## Effective hole mass and band gap across crystals of space group P4/mmm

This brief covers 7 crystals of space group P4/mmm. The effective hole mass and band gap in the table come from my LDA calculations in Quantum ESPRESSO.

| crystal | hole mass (mₑ) | band gap (eV) |
|---|---|---|
| RbNaPb2Cl6 | 0.141 | 1.43 |
| LiGaO2 | 1.125 | 1.48 |
| Ba2TeS | 0.351 | 1.43 |
| CaMg2PN | 0.132 | 0.33 |
| Ca2SeS | 0.393 | 1.82 |
| La2ScGaO6 | 0.776 | 2.85 |
| La2ScAlO6 | 0.744 | 2.85 |

I see a tendency for a larger effective hole mass to go with a larger band gap. It is not without exceptions. Compare LiGaO2 with La2ScAlO6: LiGaO2 has the larger effective hole mass (1.125 mₑ versus 0.744 mₑ), but a band gap (1.48 eV) that is smaller than that of La2ScAlO6 (2.85 eV).